The distance to the site's neighbours and density of states near the Fermi level of 8 point defects in crystals that contain molybdenum were obtained from PBE calculations run in Quantum ESPRESSO 7.5, and the results are tabulated here.

```
crystal   crystal structure                                         defect  mean distance to neighbours (Å)  DOS within 0.4 eV of the Fermi level (states/eV per atom)
Al10WMo                P312                     Zn-doped, cell of 36 atoms                           2.7974                                                       0.21
TaMoS4                    –                                 4.17% P, sheet                           2.4479                                                       0.47
MoH                P4_2/mmc                                          25% F                           2.1701                                                       0.51
W3Mo                   Cmmm                                         25% Cr                           2.7214                                                       0.54
Ta2W2Mo                I4mm  25% Nb, +3% biaxial strain in the (001) plane                           3.0185                                                       0.60
CrMoN2             P6_3/mmc                                         25% Ti                           2.1363                                                       0.61
Mo4BP2C               P-3m1                     Cl-doped, cell of 32 atoms                           2.7420                                                       0.63
Al2Mo4CN              P-3m1                                         25% Zn                           2.8788                                                       0.71
```

Within this table, no clear connection was found between the distance to the site's neighbours of a crystal and its density of states near the Fermi level. The distance to the site's neighbours ranged from 2.1363 Å for CrMoN2 with 25% Ti to 3.0185 Å for Ta2W2Mo with 25% Nb.